### Calculated values: density, mean nearest-neighbour distance and formation energy of crystals that contain magnesium

In the following table, 12 crystals that contain magnesium are compared by their density, mean nearest-neighbour distance and formation energy, as calculated with r2SCAN in VASP. Whether every one of these crystals can actually be made is not settled by such calculations. Some are known only on paper.

```
crystal      structure  density (g/cm³)  mean nearest-neighbour distance (Å)  formation energy (eV/atom)
Mg3SiS            Imma              2.1                                 2.54                       -0.54
MgSiO3            R-3c              3.2                                 1.68                       -2.80
Mg3Zn2CdSe6       P3m1              4.3                                 2.52                       -1.12
Mg2CdO3             R3              4.4                                 2.00                       -2.31
MgGa2Se4         I-42m              4.5                                 2.45                       -0.92
MgZnCd2Se4         R3m              4.9                                 2.55                       -0.94
MgZn3Sb2S       P4/mmm              4.9                                 2.66                       -0.01
MgZnGeSb2        P-6m2              5.1                                 2.66                        0.00
Mg2HfGeO6           Cc              5.2                                 1.86                       -2.79
Y2Mg3Bi4         P-43m              5.4                                 2.99                       -0.49
MgSn2PbTe4        Imma              6.4                                 3.11                       -0.47
Mg2HgO3         I4/mmm              7.1                                 2.11                       -1.89
```

As a rule, though with some exceptions, the formation energy is higher for crystals whose mean nearest-neighbour distance is larger. Compared with MgZnGeSb2, MgSn2PbTe4 has a larger mean nearest-neighbour distance (3.11 Å versus 2.66 Å) but a lower formation energy (-0.47 eV/atom versus 0.00 eV/atom), contrary to the general pattern.